The elastic constant C11 and density of states near the Fermi level of 12 crystals of the CsCl type were computed with SIESTA, using AM05, and are shown in the following table.

```json
[
  {"crystal": "NaCd", "C11 (GPa)": 23, "DOS within 0.2 eV of the Fermi level (states/eV per atom)": 0.423},
  {"crystal": "NaAg", "C11 (GPa)": 24, "DOS within 0.2 eV of the Fermi level (states/eV per atom)": 0.280},
  {"crystal": "NaZn", "C11 (GPa)": 24, "DOS within 0.2 eV of the Fermi level (states/eV per atom)": 0.419},
  {"crystal": "SrMg", "C11 (GPa)": 30, "DOS within 0.2 eV of the Fermi level (states/eV per atom)": 0.818},
  {"crystal": "SrTl", "C11 (GPa)": 43, "DOS within 0.2 eV of the Fermi level (states/eV per atom)": 0.564},
  {"crystal": "SrCd", "C11 (GPa)": 43, "DOS within 0.2 eV of the Fermi level (states/eV per atom)": 0.654},
  {"crystal": "MgAg", "C11 (GPa)": 92, "DOS within 0.2 eV of the Fermi level (states/eV per atom)": 0.286},
  {"crystal": "YAu", "C11 (GPa)": 151, "DOS within 0.2 eV of the Fermi level (states/eV per atom)": 0.598},
  {"crystal": "LuAu", "C11 (GPa)": 163, "DOS within 0.2 eV of the Fermi level (states/eV per atom)": 0.479},
  {"crystal": "HfAu", "C11 (GPa)": 168, "DOS within 0.2 eV of the Fermi level (states/eV per atom)": 1.199},
  {"crystal": "HfCu", "C11 (GPa)": 178, "DOS within 0.2 eV of the Fermi level (states/eV per atom)": 1.437},
  {"crystal": "AlRh", "C11 (GPa)": 314, "DOS within 0.2 eV of the Fermi level (states/eV per atom)": 0.260}
]
```

- The density of states near the Fermi level ranges from 0.260 states/eV per atom for AlRh to 1.437 states/eV per atom for HfCu.
- In this table, the density of states near the Fermi level and the elastic constant C11 show no clear relation.
- The mean density of states near the Fermi level is 0.374 states/eV per atom for the 3 crystals that contain sodium and 0.699 states/eV per atom for all others.